## Crystals of four elements: Fermi velocities

Here we compare 13 crystals of four elements. We calculate their Fermi velocities with LDA, using Quantum ESPRESSO 7.5. PBE supplies the relaxed structures on which these calculations rest. The formula gives the mean atomic mass directly, independent of the calculations. These calculations do not show which of the crystals can actually be made, and some are known only on paper.

```
crystal          mean Fermi velocity (×10⁵ m/s)  mean atomic mass (u)
InBSbAs (R3m)                             8.477                 80.58
TaNbCN (R3m)                              7.633                 74.97
CaCuSO (Pmmm)                             5.868                 37.92
NbMoCN (R3m)                              5.203                 53.72
AlFeSbN (P3m1)                            5.042                 54.65
SrCuSO (Pmmm)                             5.042                 49.81
ZrHfCN (P3m1)                             5.040                 73.93
HfTaCN (P3m1)                             4.887                 96.36
CoPdSiGe (P4mm)                           3.569                 66.52
TaNbAsP (Imm2)                            3.157                 94.94
RuWCN (Pmm2)                              3.029                 77.73
AlFePN (P3m1)                             2.572                 31.95
MnFeNiPt (P4mm)                           1.342                 91.14
```

In this table, the mean atomic mass and the Fermi velocity show no clear relation. Splitting the table, we find a mean Fermi velocity of 2.985 ×10⁵ m/s among the 3 crystals that contain iron and 5.191 ×10⁵ m/s among the remaining ones.